Below are 16 crystals of space group P4mm. For each one the table gives the mean nearest-neighbour distance, Debye temperature, elastic constant C11 and Young's modulus, as calculated with PET-OMat-S in UPET.

| crystal | mean nearest-neighbour distance (Å) | elastic Debye temperature (K) | C11 (GPa) | Young's modulus (GPa) |
|---|---|---|---|---|
| Ca2Hg2SbAs | 2.854 | 150.86 | 50.35 | 32.0 |
| NiPd3PtSi5 | 2.593 | 157.55 | 178.75 | 31.2 |
| Ti2CuRu | 2.595 | 391.47 | 203.66 | 161.2 |
| NbRuMo2O10 | 1.812 | 462.05 | 214.40 | 134.6 |
| TiCoCuRu | 2.543 | 408.82 | 226.87 | 189.7 |
| Ti2Ta2Al5Ni | 2.731 | 425.95 | 248.91 | 182.0 |
| MnFeNi2 | 2.484 | 445.51 | 268.06 | 193.6 |
| TaAlCoRu | 2.615 | 381.83 | 286.06 | 218.8 |
| Ba2HfTiO6 | 2.160 | 488.20 | 288.54 | 221.2 |
| Fe5Ni2Pd2Pt | 2.574 | 427.67 | 319.72 | 238.2 |
| TiCo3Rh3Mo | 2.567 | 499.01 | 334.33 | 318.6 |
| CuAgIrRu | 2.659 | 342.50 | 336.68 | 216.8 |
| TiVMnFe | 2.503 | 528.79 | 392.47 | 246.4 |
| Hf2CrMoN4 | 2.136 | 473.67 | 402.41 | 279.2 |
| CuPtIrRu | 2.660 | 368.37 | 455.07 | 300.5 |
| Hf2WMoN4 | 2.183 | 459.57 | 481.42 | 324.0 |

For Debye temperature, the extremes are TiVMnFe (528.79 K), with the highest value, and Ca2Hg2SbAs (150.86 K), with the lowest value. In most cases, the crystals with a higher Debye temperature show a smaller mean nearest-neighbour distance. Exceptions exist. Take Ti2Ta2Al5Ni: its Debye temperature, 425.95 K, is higher than that of NiPd3PtSi5, 157.55 K. Yet its mean nearest-neighbour distance, 2.731 Å, is larger than that of NiPd3PtSi5, 2.593 Å. A further exception is TiCo3Rh3Mo compared with Hf2WMoN4. Its Debye temperature is higher, 499.01 K against 459.57 K, but its mean nearest-neighbour distance of 2.567 Å is larger than the 2.183 Å of Hf2WMoN4. Of the crystals listed, 3 contain platinum. Their mean Debye temperature is 317.86 K, while the others have a mean of 419.86 K.